The table holds calculated mean nearest-neighbour distance and surface energy for 8 films that contain tin. The method was PET-OMAD-S, and the program was UPET 0.3.1.

```
crystal	crystal structure	film	mean nearest-neighbour distance (Å)	surface energy (J/m²)
SnPb4S5(100)	I4/mmm	6.3 Å	2.744	0.623
AuPdSn2(10-10)	P-3m1	14.6 Å	2.712	0.793
Sn2TeS(11-20)	R-3m	4.3 Å	2.705	0.220
SnPb2S3(100)	Immm	8.3 Å	2.673	0.311
HfSnS4(110)	Imma	7.7 Å	2.474	0.463
Si2Ge2SnC(100)	Imm2	7.7 Å	2.082	1.197
SnO2(001)	Fd-3m	6.7 Å	2.069	0.929
ZnSnO3(0001)	R-3	9.4 Å	1.975	0.459
```

- Of all the crystals, Si2Ge2SnC(100) has the highest surface energy. It is 1.197 J/m². At the other end stands Sn2TeS(11-20), with 0.220 J/m².
- In this table, knowing the mean nearest-neighbour distance does not tell us much about the surface energy.
- Split the table in two. The 4 crystals that contain sulfur have a mean surface energy of 0.404 J/m². The rest have 0.845 J/m².
- AuPdSn2(10-10) and Sn2TeS(11-20) are almost alike in mean nearest-neighbour distance, with 2.712 Å and 2.705 Å. In surface energy they are clearly apart, with 0.793 J/m² and 0.220 J/m².